**Table of mean nearest-neighbour distance and band gap for crystals of space group C2/c**

Each row is one of 9 crystals of space group C2/c. The columns hold mean nearest-neighbour distance and band gap. The values come from PBE calculations run in CP2K 2026.2.

```
crystal,mean nearest-neighbour distance (Å),band gap (eV)
NaVO3,1.840,3.16
AlCuSi2O6,1.666,2.55
LiVO3,1.762,2.38
GaCuSi2O6,1.677,1.88
InCuSi2O6,1.699,1.18
Ta3WC4,2.196,0.00
Ti3CN2,2.124,0.00
PtP2,2.274,0.00
LiNbSe3,2.592,0.00
```

Where the mean nearest-neighbour distance is larger, the band gap is usually smaller. Compare NaVO3 with GaCuSi2O6. The mean nearest-neighbour distance of NaVO3, 1.840 Å, is larger than the 1.677 Å of GaCuSi2O6. The band gap of NaVO3, 3.16 eV, is larger than the 1.88 eV of GaCuSi2O6. This goes against the tendency. The mean nearest-neighbour distance ranges from 1.666 Å for AlCuSi2O6 to 2.592 Å for LiNbSe3.